Calculated density, volume per atom and formation energy of crystals of space group Pmma that contain ruthenium

The table lists density, volume per atom and formation energy for 7 crystals of space group Pmma that contain ruthenium, all calculated with MACE-MPA-0 in MACE.

\begin{tabular}{lrrr}
\hline
crystal & density (g/cm³) & volume per atom (Å³) & formation energy (eV/atom) \\
\hline
SrRu2PbO6 & 7.8 & 12.650 & -1.50 \\
BaSrRu2O6 & 6.7 & 12.993 & -1.88 \\
TiRu2W & 12.2 & 14.780 & -0.30 \\
RuMo & 10.9 & 14.977 & 0.03 \\
TiTaRu2 & 11.8 & 15.174 & -0.54 \\
TiNbRu2 & 9.3 & 15.364 & -0.48 \\
In3Ru2Pb & 9.3 & 22.354 & 0.05 \\
\hline
\end{tabular}

Of the crystals in the table, In3Ru2Pb has the largest volume per atom, 22.354 Å³, and SrRu2PbO6 the smallest volume per atom, 12.650 Å³. On the whole, the crystals with a larger volume per atom are also those with a higher formation energy, with some exceptions. Against the trend, the formation energy of TiTaRu2 (-0.54 eV/atom) is lower than that of TiRu2W (-0.30 eV/atom), even though the volume per atom of TiTaRu2 is larger, 15.174 Å³ against 14.780 Å³.